**Values of Young's modulus, lattice parameter c, volume per atom and lattice parameter b obtained for crystals of space group F222**

The table below lists the Young's modulus, lattice parameter c, volume per atom and lattice parameter b of 7 crystals of space group F222, as calculated with r2SCAN in the unnamed code.

| crystal | Young's modulus (GPa) | c (Å) | volume per atom (Å³) | b (Å) |
|---|---|---|---|---|
| ZnCdSb4 | 48.5 | 12.28 | 29.9 | 11.908 |
| ZnCdAs4 | 68.0 | 11.38 | 23.4 | 10.836 |
| HfTiSi2Ge2 | 242.0 | 8.85 | 15.9 | 8.590 |
| TiMoSi2Ge2 | 267.7 | 8.59 | 14.6 | 8.508 |
| TiTaSi2Ge2 | 279.5 | 8.68 | 15.1 | 8.496 |
| HfTiSi4 | 268.4 | 8.70 | 15.0 | 8.441 |
| TiVSi4 | 319.9 | 8.41 | 13.2 | 8.078 |

Of the crystals in the table, TiVSi4 had the highest Young's modulus, at 319.9 GPa, and ZnCdSb4 the lowest, at 48.5 GPa. The table showed a tendency for the Young's modulus to be lower in crystals where the lattice parameter b was larger. This tendency did not hold for TiTaSi2Ge2 and HfTiSi4. Although TiTaSi2Ge2 had the larger lattice parameter b (8.496 Å against 8.441 Å), its Young's modulus of 279.5 GPa was higher than the 268.4 GPa of HfTiSi4.